**Crystals of space group P4/mmm and their elastic constant C44, elastic constant C13 and volume per atom**

Calculated values of elastic constant C44, elastic constant C13 and volume per atom are reported here for 15 crystals of space group P4/mmm. They were obtained with MACE at the MACE-MPA-0 level.

| crystal | C44 (GPa) | C13 (GPa) | volume per atom (Å³) |
|---|---|---|---|
| TiNi2W | 92.9 | 158 | 13.297 |
| TiTaC2 | 200.8 | 139 | 10.674 |
| HfAlNi6 | 121.4 | 135 | 12.132 |
| TaCrN2 | 5.6 | 119 | 9.800 |
| Zn2NiAu | 65.7 | 115 | 14.118 |
| NbAg | 77.5 | 111 | 17.735 |
| Eu2TiSnO6 | 84.0 | 97 | 13.053 |
| Mn2InAu | 55.8 | 79 | 17.104 |
| HfMoSi4 | 122.9 | 75 | 14.355 |
| Al4CoRh | 57.4 | 72 | 15.746 |
| Ca2Cr2O5 | 36.0 | 67 | 12.418 |
| LuTiSO2 | 11.8 | 47 | 14.322 |
| BaSnTeO2 | 6.5 | 24 | 23.692 |
| BaCaCu2Se4 | 10.7 | 16 | 25.695 |
| Y2PBr2Cl | 10.5 | 0 | 29.349 |

The values of elastic constant C13 span the interval between 0 GPa, for Y2PBr2Cl, and 158 GPa, for TiNi2W. There is a general tendency for the volume per atom to decrease as the elastic constant C13 increases. NbAg and Ca2Cr2O5 depart from this trend: NbAg has the higher elastic constant C13 (111 GPa against 67 GPa), yet its volume per atom is larger (17.735 Å³ against 12.418 Å³). Taking the 3 entries that contain nickel separately, we obtain a mean elastic constant C13 of 136 GPa, against 70 GPa for the rest of the table.

Calculations of this kind do not show whether all of these crystals can be made, and some of them exist only on paper.